## Band gap, volume per atom and density of crystals of space group P-43m, as calculated

For 9 crystals of space group P-43m we calculated the band gap, volume per atom and density with r2SCAN+rVV10 in VASP 6.6.1, and the table collects the results.

<table>
<tr><th>crystal</th><th>band gap (eV)</th><th>volume per atom (Å³)</th><th>density (g/cm³)</th></tr>
<tr><td>Ge5Sn3</td><td>0.00</td><td>27.0</td><td>5.52</td></tr>
<tr><td>SiSn7</td><td>0.00</td><td>32.8</td><td>5.43</td></tr>
<tr><td>Ta4GeC3</td><td>0.00</td><td>16.1</td><td>10.73</td></tr>
<tr><td>GaIn3As4</td><td>0.25</td><td>26.7</td><td>5.55</td></tr>
<tr><td>SiGe7</td><td>0.51</td><td>22.4</td><td>4.98</td></tr>
<tr><td>MgCd3Se4</td><td>1.54</td><td>27.8</td><td>5.05</td></tr>
<tr><td>GeBr4</td><td>2.57</td><td>34.6</td><td>3.76</td></tr>
<tr><td>SiC7</td><td>2.91</td><td>6.8</td><td>3.40</td></tr>
<tr><td>HfBr4</td><td>4.27</td><td>36.2</td><td>4.57</td></tr>
</table>

If you sort by band gap, the density tends to drop as you go along. It is a tendency, not a strict rule. One pair that breaks the pattern is GaIn3As4 and SiSn7. The band gap of GaIn3As4 is 0.25 eV and that of SiSn7 is 0.00 eV, yet the density of GaIn3As4, 5.55 g/cm³, is higher than the 5.43 g/cm³ of SiSn7. Of all the crystals here, Ta4GeC3 has the highest density, at 10.73 g/cm³, and SiC7 has the lowest, at 3.40 g/cm³.